**Crystals of space group Pmm2: mean nearest-neighbour distances**

Table contents: mean nearest-neighbour distances of 9 crystals of space group Pmm2, from PET-OMat-S+D3(BJ) calculations performed with UPET. Mean atomic mass is determined by the formula and was not computed.

| crystal | mean atomic mass (u) | mean nearest-neighbour distance (Å) |
|---|---|---|
| AlB3PN3 | 16.55 | 1.55 |
| GaB3PN3 | 21.89 | 1.55 |
| Ta2NbSbO10 | 52.61 | 1.95 |
| ZnSn5O6 | 62.91 | 2.15 |
| CaMgAsI | 66.55 | 2.71 |
| RbYTeO | 79.49 | 2.55 |
| SrCaAsI | 82.38 | 2.92 |
| MgCdI2Br2 | 91.72 | 2.65 |
| SrPbAsI | 124.16 | 2.94 |

A larger mean nearest-neighbour distance is mostly accompanied by a higher mean atomic mass. For CaMgAsI and RbYTeO the trend does not hold: CaMgAsI has the larger mean nearest-neighbour distance (2.71 Å, 2.55 Å for RbYTeO), and its mean atomic mass of 66.55 u is lower than the 79.49 u of RbYTeO.